### A table of mean nearest-neighbour distance and density for crystals that contain titanium

The following table collects mean nearest-neighbour distance and density for 10 crystals that contain titanium. These are calculated values, obtained with r2SCAN using VASP. The mean atomic mass in the table is not a result of the calculations. It follows directly from the formula.

```
crystal     structure  mean atomic mass (u)  mean nearest-neighbour distance (Å)  density (g/cm³)
Y2Ti2O7         Fd-3m                  35.0                                2.022             4.96
Ti3TaAl8         Imm2                  45.0                                2.721             4.75
HfTiV2Si8          Cm                  46.1                                2.470             5.43
Ti6V3WSi6        P312                  49.5                                2.525             5.68
ZrTi2PdSi4       Pmmm                  50.7                                2.626             5.55
ZrHfTi2N4          Cm                  52.7                                2.150             8.12
Ba3Ti2TaO9     P4/mmm                  55.5                                2.156             6.99
TiMoSiGe        P-6m2                  61.1                                2.582             6.57
TiVW2C2            Pm                  81.8                                2.078            11.21
HfTiTe2         P-62m                 120.4                                2.842             8.89
```

There is a tendency in the table for the mean atomic mass to be higher where the density is higher. The tendency is not without exceptions. Compare ZrHfTi2N4 with TiMoSiGe: the density of ZrHfTi2N4, 8.12 g/cm³, is higher than the 6.57 g/cm³ of TiMoSiGe, and yet the mean atomic mass of ZrHfTi2N4, 52.7 u, is lower than that of TiMoSiGe, 61.1 u.

Although the atoms of TiMoSiGe are heavier, it is the less dense of the two. They take up more room, 15.445 Å³ per atom against 10.772 Å³ for ZrHfTi2N4, and since density is the mean atomic mass divided by the volume per atom, this explains the difference. Among the crystals in the table, TiVW2C2 has the highest density (11.21 g/cm³), and Ti3TaAl8 has the lowest density (4.75 g/cm³).